**Crystals of space group P3m1: shear modulus, elastic constant C11 and formation energy**

This entry records shear modulus, elastic constant C11 and formation energy for 14 crystals of space group P3m1. None of the values are measured: each comes from a PET-OMat-S calculation in UPET.

```
crystal	shear modulus (GPa)	C11 (GPa)	formation energy (eV/atom)
TiTa4NbC6	178	527.8	-0.68
Hf8Al2C3N3	120	345.3	-1.19
Zr2TaSiC2	112	321.2	-0.79
TaVN2	34	258.7	-0.84
NiPtGe	36	239.6	-0.28
Y2ScAlIn4N8	47	187.5	-0.69
TiMoSi	29	177.3	-0.05
AlCo2Ag2As	25	173.1	0.05
AlCuAg	32	145.7	-0.02
Ga2BSbAs2	45	134.1	-0.05
Al6Sb3As2P	32	102.8	-0.28
Mn4Hg2SeS5	16	74.9	-0.39
MgCdSeS	17	71.1	-0.97
Ge5Pb3	19	66.4	0.22
```

The highest shear modulus in the table belongs to TiTa4NbC6 (178 GPa), and the lowest to Mn4Hg2SeS5 (16 GPa). On the whole, crystals with a higher elastic constant C11 also have a higher shear modulus. The tendency is not without exceptions. It does not hold for TiMoSi against Ga2BSbAs2: elastic constant C11 177.3 GPa against 134.1 GPa, but shear modulus 29 GPa against 45 GPa, so the shear modulus of TiMoSi is lower.